**Calculated ionisation energy, minimum direct gap and electron affinity of films with (11-20) faces**

Using r2SCAN as implemented in VASP 6.6.1, we computed the ionisation energy, minimum direct gap and electron affinity of 9 films with (11-20) faces. The table below summarizes these values. The crystal structures used here had been relaxed beforehand with a different method, PBEsol.

```json
[
  {"crystal": "BN(11-20)", "crystal structure": "wurtzite", "film": "12.7 Å", "ionisation energy (eV)": 6.909, "minimum direct gap (eV)": 4.899, "electron affinity (eV)": 2.345},
  {"crystal": "AlH3(11-20)", "crystal structure": "R-3c", "film": "6.6 Å", "ionisation energy (eV)": 6.622, "minimum direct gap (eV)": 3.386, "electron affinity (eV)": 3.752},
  {"crystal": "LaAlH6(11-20)", "crystal structure": "R-3m", "film": "12.9 Å", "ionisation energy (eV)": 5.649, "minimum direct gap (eV)": 3.262, "electron affinity (eV)": 2.890},
  {"crystal": "Tl3IBr2(11-20)", "crystal structure": "P-6m2", "film": "6.8 Å", "ionisation energy (eV)": 5.419, "minimum direct gap (eV)": 2.576, "electron affinity (eV)": 2.879},
  {"crystal": "AlBiO3(11-20)", "crystal structure": "R3c", "film": "8.0 Å", "ionisation energy (eV)": 5.887, "minimum direct gap (eV)": 2.564, "electron affinity (eV)": 3.438},
  {"crystal": "MgCd3Te2S2(11-20)", "crystal structure": "R3m", "film": "6.5 Å", "ionisation energy (eV)": 5.793, "minimum direct gap (eV)": 2.128, "electron affinity (eV)": 3.664},
  {"crystal": "Al2Ga3P5(11-20)", "crystal structure": "R3m", "film": "7.7 Å", "ionisation energy (eV)": 5.774, "minimum direct gap (eV)": 1.862, "electron affinity (eV)": 4.249},
  {"crystal": "Ga2PN(11-20)", "crystal structure": "P3m1", "film": "7.0 Å", "ionisation energy (eV)": 5.514, "minimum direct gap (eV)": 1.414, "electron affinity (eV)": 4.101},
  {"crystal": "SnPbTeSe(11-20)", "crystal structure": "R3m", "film": "6.6 Å", "ionisation energy (eV)": 4.447, "minimum direct gap (eV)": 0.627, "electron affinity (eV)": 3.988}
]
```

There is a broad tendency for the electron affinity to be smaller in crystals whose minimum direct gap is larger. An exception is AlH3(11-20): its minimum direct gap is larger than that of Tl3IBr2(11-20) (3.386 eV against 2.576 eV), yet its electron affinity is larger (3.752 eV against 2.879 eV).

The comparison of Al2Ga3P5(11-20) with SnPbTeSe(11-20) departs from the tendency as well, since Al2Ga3P5(11-20) has the larger minimum direct gap, 1.862 eV compared with 0.627 eV, while its electron affinity is larger, at 4.249 eV against 3.988 eV. The values of the electron affinity span from 2.345 eV, found for BN(11-20), to 4.249 eV, found for Al2Ga3P5(11-20).